Density and volume per atom computed for crystals that contain silicon

Below are the density and volume per atom of 14 crystals that contain silicon. The calculations used vdW-DF-C09 as implemented in SIESTA. No calculation is needed for the mean atomic mass, since the formula determines it.

<table>
<tr><th>crystal</th><th>structure</th><th>density (g/cm³)</th><th>mean atomic mass (u)</th><th>volume per atom (Å³)</th></tr>
<tr><td>Si3N4</td><td>P31c</td><td>3.1</td><td>20</td><td>10.686</td></tr>
<tr><td>InSi2PO8</td><td>I-4m2</td><td>4.6</td><td>27</td><td>9.904</td></tr>
<tr><td>ZnSiO3</td><td>R3m</td><td>4.6</td><td>28</td><td>10.123</td></tr>
<tr><td>Si7Ge4C3</td><td>R3m</td><td>3.8</td><td>37</td><td>16.418</td></tr>
<tr><td>Li2Ga2SiGe</td><td>P-4m2</td><td>4.0</td><td>42</td><td>17.419</td></tr>
<tr><td>SiGe3Sn2N8</td><td>Pm</td><td>5.2</td><td>43</td><td>13.557</td></tr>
<tr><td>Si2Ge2C</td><td>Cm</td><td>4.1</td><td>43</td><td>17.119</td></tr>
<tr><td>CoNi2Ru2Si10</td><td>R3m</td><td>5.2</td><td>44</td><td>13.914</td></tr>
<tr><td>Si3Sn</td><td>P3m1</td><td>3.5</td><td>51</td><td>23.805</td></tr>
<tr><td>Ni2PtRu2Si10</td><td>R3m</td><td>6.0</td><td>53</td><td>14.695</td></tr>
<tr><td>SiGe3</td><td>R3m</td><td>4.5</td><td>61</td><td>22.821</td></tr>
<tr><td>Co2NiPd3Si3</td><td>Pm</td><td>8.5</td><td>64</td><td>12.593</td></tr>
<tr><td>SiGeSn</td><td>Ima2</td><td>4.7</td><td>73</td><td>25.984</td></tr>
<tr><td>SiSn</td><td>Pmma</td><td>4.5</td><td>73</td><td>27.329</td></tr>
</table>

Compared pair by pair, the crystal whose volume per atom is larger usually has the higher mean atomic mass too. The tendency does not hold for Li2Ga2SiGe and Co2NiPd3Si3. Although Li2Ga2SiGe has a larger volume per atom (17.419 Å³ against 12.593 Å³), its mean atomic mass of 42 u is lower than the 64 u of Co2NiPd3Si3. Of all entries, SiSn has the largest volume per atom (27.329 Å³) and InSi2PO8 the smallest volume per atom (9.904 Å³). For the 4 entries that contain tin, the mean volume per atom comes to 22.669 Å³. The other entries average 14.569 Å³.

These results say nothing about whether each crystal can actually be made, and some are known only from calculations.